Using UPET with PET-OMAD-S+D3(BJ), I calculated the lattice parameter a and formation energy of 7 crystals of space group P1 that contain sulfur, as listed below.

| crystal | a (Å) | formation energy (eV/atom) |
|---|---|---|
| ZnCu2SnSe3S | 5.5242 | -0.360 |
| SiGe3Se4S4 | 6.0725 | -0.383 |
| ZnCu2SnSe2S2 | 5.4510 | -0.420 |
| SiGeSe2S2 | 6.0212 | -0.441 |
| ZnCu2SnSeS3 | 5.3860 | -0.480 |
| Si3GeSe4S4 | 5.9730 | -0.495 |
| MgZnSi2S6 | 6.0027 | -0.886 |

The formation energy did not follow the lattice parameter a in any clear way here.